Minimum direct gaps for a set of crystals of two elements

For 10 crystals of two elements, the minimum direct gaps given below were obtained from TM calculations carried out in VASP 6.6.1. All values refer to crystal structures that had been relaxed with r2SCAN in an earlier step. Of the quantities in the table, the mean atomic mass alone is fixed by the formula and is not a calculated result.

| crystal | structure | minimum direct gap (eV) | mean atomic mass (u) |
|---|---|---|---|
| GeO2 | Pbcn | 2.33 | 34.9 |
| TiO2 | P2_1/c | 2.50 | 26.6 |
| Ag2O3 | Fdd2 | 0.76 | 52.7 |
| HfO2 | P2_1/c | 4.12 | 70.2 |
| Lu2S3 | Pnma | 0.74 | 89.2 |
| HfO2 | Pbcn | 4.78 | 70.2 |
| ZnS | P6_3mc | 2.28 | 48.7 |
| TiO2 | Pbca | 2.41 | 26.6 |
| ZrO2 | P2_1/c | 3.73 | 41.1 |
| SnO2 | Pbcn | 1.65 | 50.2 |

Within this set, the minimum direct gap gives no useful indication of the mean atomic mass. For TiO2 (P2_1/c) 2.50 eV, ZrO2 3.73 eV, HfO2 (P2_1/c) 4.12 eV, where only one element changes down a group, each step brings a rise in the minimum direct gap. HfO2 (Pbcn) and Lu2S3 mark the two ends of the minimum direct gap range, at 4.78 eV and 0.74 eV respectively.